The table lists the densities of states near the Fermi level of 6 crystals of space group R-3m that contain scandium, calculated with LAK in VASP. The crystal structures were relaxed beforehand with PBEsol. The mean atomic mass column is derived from each formula rather than computed.

```
crystal  DOS within 0.2 eV of the Fermi level (states/eV per atom)  mean atomic mass (u)
ScTaC2                                                       0.112                  62.5
NaLi6Sc                                                      0.686                  13.7
ScTiC2                                                       0.423                  29.2
Li6LaSc                                                      1.086                  28.2
Li6ScPb                                                      0.655                  36.7
KLi6Sc                                                       0.790                  15.7
```

Li6LaSc has the highest density of states near the Fermi level, 1.086 states/eV per atom, while ScTaC2 has the lowest, 0.112 states/eV per atom. Crystals with a higher density of states near the Fermi level mostly have a lower mean atomic mass. Compare Li6LaSc with NaLi6Sc: the density of states near the Fermi level is 1.086 states/eV per atom against 0.686 states/eV per atom, while the mean atomic mass is 28.2 u against 13.7 u, so Li6LaSc has the higher mean atomic mass despite the higher density of states near the Fermi level.